For 10 crystals that contain oxygen I calculated the minimum direct gaps with PBE, running the calculations in CP2K 2026.2. The table lists the results. The geometries were relaxed with PBEsol in a separate step before I ran these calculations. The mean atomic mass is not a result of the calculations. It follows directly from each formula.

<table>
<tr><th>crystal</th><th>structure</th><th>mean atomic mass (u)</th><th>minimum direct gap (eV)</th></tr>
<tr><td>NaLiZrMoO6</td><td>R3</td><td>31.3</td><td>2.5</td></tr>
<tr><td>LuScSi2O7</td><td>C2</td><td>35.3</td><td>4.9</td></tr>
<tr><td>BaCaZr2O6</td><td>Imm2</td><td>45.6</td><td>3.8</td></tr>
<tr><td>ZnSn2O5</td><td>Cmcm</td><td>47.8</td><td>1.2</td></tr>
<tr><td>BaCaWMoO8</td><td>I-4</td><td>48.8</td><td>3.9</td></tr>
<tr><td>La2YScO6</td><td>P4/mmm</td><td>50.8</td><td>1.8</td></tr>
<tr><td>La2ScInO6</td><td>Fm-3m</td><td>53.4</td><td>2.8</td></tr>
<tr><td>HfZnO3</td><td>R3c</td><td>58.4</td><td>3.7</td></tr>
<tr><td>BaCaHf2O6</td><td>I-42m</td><td>63.0</td><td>4.3</td></tr>
<tr><td>ScNbPb2O6</td><td>Pmm2</td><td>64.8</td><td>2.3</td></tr>
</table>

The mean atomic mass and the minimum direct gap do not follow each other in any clear way here. In this table LuScSi2O7 reaches the largest minimum direct gap, 4.9 eV, while ZnSn2O5 has the smallest minimum direct gap, 1.2 eV. I split the table into the 3 crystals that contain calcium and the others. The mean minimum direct gap is 4.0 eV for the first group and 2.7 eV for the second.